We calculated the volume per atom, band gap and density of 9 crystals that contain cadmium with rSCAN, using GPAW, and collected the results in the table below.

```
crystal                    volume per atom (Å³)  band gap (eV)  density (g/cm³)
CdS (zinc blende)                         25.20            1.5            4.759
MgZn2Cd3Te6 (P3m1)                        32.57            1.3            5.344
CdPbS2 (P3m1)                             29.78            1.4            5.350
Cd2TeSe (P3m1)                            31.84            0.6            5.625
CsCdF3 (cubic perovskite)                 17.78            4.1            5.648
Cd4H5F3 (P-43m)                           11.82            1.3            5.992
CdO (zinc blende)                         16.24            0.0            6.566
CdAg (CsCl type)                          18.66            0.0            9.799
CdPd (CsCl type)                          16.96            0.0           10.710
```

By volume per atom, MgZn2Cd3Te6 comes out on top with 32.57 Å³ and Cd4H5F3 at the bottom with 11.82 Å³. Ordering the crystals by rising density puts them roughly in order of falling volume per atom. Compare Cd2TeSe and CdS. The density is 5.625 g/cm³ for Cd2TeSe and 4.759 g/cm³ for CdS, so Cd2TeSe has the higher density. Still, its volume per atom of 31.84 Å³ is larger than the 25.20 Å³ of CdS. Cd2TeSe is the denser of the two although it has the larger volume per atom. The reason is that its atoms are heavier on average, 107.85 u against 72.23 u for CdS. Compare Cd2TeSe and CsCdF3. Their density is nearly equal, 5.625 g/cm³ and 5.648 g/cm³, while their volume per atom clearly differs, 31.84 Å³ and 17.78 Å³.